Here are 9 crystals of space group P-62m, each with its density of states near the Fermi level and formation energy as calculated with PBEsol in GPAW.

<table>
<tr><th>crystal</th><th>DOS within 0.2 eV of the Fermi level (states/eV per atom)</th><th>formation energy (eV/atom)</th></tr>
<tr><td>Ta2VN3</td><td>0.206</td><td>-1.279</td></tr>
<tr><td>Sc3Te3N</td><td>0.117</td><td>-1.226</td></tr>
<tr><td>Zr3Co3SiGe2</td><td>0.747</td><td>-0.797</td></tr>
<tr><td>PdPtSi</td><td>0.182</td><td>-0.752</td></tr>
<tr><td>Zr3Cu4Si2</td><td>0.377</td><td>-0.586</td></tr>
<tr><td>YZnSi</td><td>0.632</td><td>-0.585</td></tr>
<tr><td>TiVGe</td><td>0.866</td><td>-0.402</td></tr>
<tr><td>Ni6Sn2B</td><td>0.476</td><td>-0.218</td></tr>
<tr><td>NbMnPb</td><td>0.804</td><td>0.456</td></tr>
</table>

As a rule, a higher formation energy comes with a higher density of states near the Fermi level here, with some exceptions. Zr3Cu4Si2 and Zr3Co3SiGe2 go against this. Zr3Cu4Si2 has the higher formation energy (-0.586 eV/atom against -0.797 eV/atom), yet its density of states near the Fermi level is lower (0.377 states/eV per atom against 0.747 states/eV per atom). The highest density of states near the Fermi level belongs to TiVGe (0.866 states/eV per atom), the lowest density of states near the Fermi level to Sc3Te3N (0.117 states/eV per atom).